# Sheets that contain tellurium: energy above the bulk and net spin moment per atom

This table gives calculated energy above the bulk and net spin moment per atom for 8 sheets that contain tellurium. All values come from rVV10 calculations that we run in VASP.

```
crystal,form,energy above the bulk (J/m²),net moment per atom (μB)
CrSiTe3,3 layers,0.39,0.60
Cr2SiGeTe6,2 layers,0.39,0.60
TiVP2Te6,single layer,0.41,0.31
MnFeP2Te6,2 layers,0.46,0.27
MgTiSnTe4,single layer,0.47,0.07
VCr2Te4Se2,2 layers,0.55,0.63
VNi3Te8,single layer,0.60,0.13
CrTe2,3 layers,0.63,0.82
```

At 0.82 μB, the net spin moment per atom of CrTe2 is the largest net spin moment per atom in the table. The smallest net spin moment per atom belongs to MgTiSnTe4, with 0.07 μB. In this table, the energy above the bulk and the net spin moment per atom show no clear relation. Taking the 4 crystals that contain chromium as one group, we obtain a mean net spin moment per atom of 0.66 μB. The other crystals give 0.20 μB.